**Ionisation energy, minimum direct gap and electron affinity of single layers**

Below are the ionisation energy, minimum direct gap and electron affinity of 12 single layers, all computed with HSE06@PBE using GPAW. Before these calculations, the crystal structures had been relaxed with r2SCAN+D3(BJ).

```
crystal   ionisation energy (eV)  minimum direct gap (eV)  electron affinity (eV)
SiS2                         6.3                      3.3                     3.5
PtO2                         8.1                      3.8                     4.8
PbI2                         6.8                      3.6                     3.6
GeAs                         5.5                      2.2                     3.4
SnH4N2F2                     6.9                      5.0                     1.9
CdBr2                        8.0                      4.4                     3.6
AlHO2                        6.9                      5.9                     1.1
SiH                          5.5                      3.2                     2.6
AlCl3                        8.9                      7.1                     1.8
SnSe2                        6.5                      1.8                     5.0
Bi2Te3                       5.6                      1.7                     4.2
Sb2S3                        5.8                      2.1                     3.8
```

Similar ionisation energy does not mean similar minimum direct gap: PbI2 and AlHO2 have 6.8 eV and 6.9 eV, but 3.6 eV and 5.9 eV. Ionisation energy and minimum direct gap mostly rise together: a higher ionisation energy usually means a larger minimum direct gap. Compare SnSe2 and SiH: the ionisation energy of SnSe2 is higher (6.5 eV against 5.5 eV), but its minimum direct gap is smaller (1.8 eV against 3.2 eV). A further exception: with 8.1 eV against 6.9 eV, PtO2 has a higher ionisation energy than AlHO2, yet a smaller minimum direct gap (3.8 eV against 5.9 eV).